This table covers 11 crystals that contain carbon. The Young's modulus and entropy at 298 K shown for each were calculated with PET-OMAD-S, with UPET as the code.

```
crystal            Young's modulus (GPa)  entropy at 298 K (J/(K·mol of atoms))
CsRbPdC2 (P3m1)                       37                                     37
LaC2 (I4/mmm)                        110                                     26
Y3AlC (Pm-3m)                        157                                     32
SnC (zinc blende)                    199                                     21
Ta2C (CdI2 type)                     285                                     25
NbC (WC type)                        292                                     18
Zr3HfC4 (Pm-3m)                      355                                     18
Zr3TiC4 (Pm-3m)                      356                                     17
ZrTa2C3 (Immm)                       392                                     20
ZrTa3C4 (Pm-3m)                      399                                     20
HfTaNbC3 (I4mm)                      401                                     21
```

There is a tendency for a higher entropy at 298 K to come with a lower Young's modulus, with some exceptions. For HfTaNbC3 against NbC it works the other way: the higher entropy at 298 K belongs to HfTaNbC3 (21 J/(K·mol of atoms) against 18 J/(K·mol of atoms)), but the Young's modulus of HfTaNbC3 is higher (401 GPa against 292 GPa).

The 4 crystals that contain zirconium have a mean Young's modulus of 376 GPa, compared with 212 GPa for the others. The highest Young's modulus in the table belongs to HfTaNbC3 (401 GPa), and the lowest to CsRbPdC2 (37 GPa).